This table holds the mean nearest-neighbour distance and elastic constant C44 of 6 crystals of three elements, calculated with MACE-MPA-0 in MACE.

| crystal | mean nearest-neighbour distance (Å) | C44 (GPa) |
|---|---|---|
| FeCo2Pt3 (P4/mmm) | 2.67 | 128.10 |
| CoCu2Mo (P4mm) | 2.56 | 97.26 |
| Co2NiPd (R-3m) | 2.51 | 62.87 |
| AlIn3N4 (P3m1) | 2.07 | 54.23 |
| LuGaO3 (cubic perovskite) | 2.06 | 82.31 |
| MgZn5O6 (P31m) | 2.00 | 36.16 |

FeCo2Pt3 has the largest mean nearest-neighbour distance in the table, 2.67 Å, and MgZn5O6 has the smallest mean nearest-neighbour distance, 2.00 Å. On the whole, the mean nearest-neighbour distance is larger where the elastic constant C44 is higher. An exception is LuGaO3: its elastic constant C44 is higher than that of Co2NiPd (82.31 GPa against 62.87 GPa), yet its mean nearest-neighbour distance is smaller (2.06 Å against 2.51 Å).